**Table of maximum atomic spin moments for crystals that contain germanium**

What follows is a table of maximum atomic spin moments for 9 crystals that contain germanium, computed with PW91 in VASP 6.6.1. The crystal structures themselves had been relaxed beforehand with a different method, PBEsol. The mean atomic mass is not a result of the calculations. It follows directly from the formula.

| crystal | structure | mean atomic mass (u) | max. spin moment of an atom (μB) |
|---|---|---|---|
| V6Ge7Pb2C | P3m1 | 77.5 | 1.79 |
| MnFeGe4 | I422 | 66.9 | 1.29 |
| Ti4Ni7Ge6 | Im-3m | 61.1 | 0.00 |
| LiFe6Ge4 | R-3m | 57.5 | 1.57 |
| Al2Co9Ge | P4/mmm | 54.7 | 1.28 |
| Al2Ni9Ge | P4/mmm | 54.6 | 0.00 |
| LiFe6SiGe3 | R3m | 53.5 | 1.56 |
| LiFe6Si2Ge2 | R3m | 49.4 | 1.56 |
| LiFe6Si3Ge | R3m | 45.4 | 1.55 |

A similar mean atomic mass does not guarantee a similar maximum atomic spin moment. Al2Co9Ge and Al2Ni9Ge sit at 54.7 u and 54.6 u, yet their maximum atomic spin moment values are 1.28 μB and 0.00 μB. The maximum atomic spin moment does not follow the mean atomic mass in any obvious way in this set. Averaged over the 5 crystals that contain iron, the maximum atomic spin moment is 1.51 μB. For the remaining crystals the mean is 0.77 μB.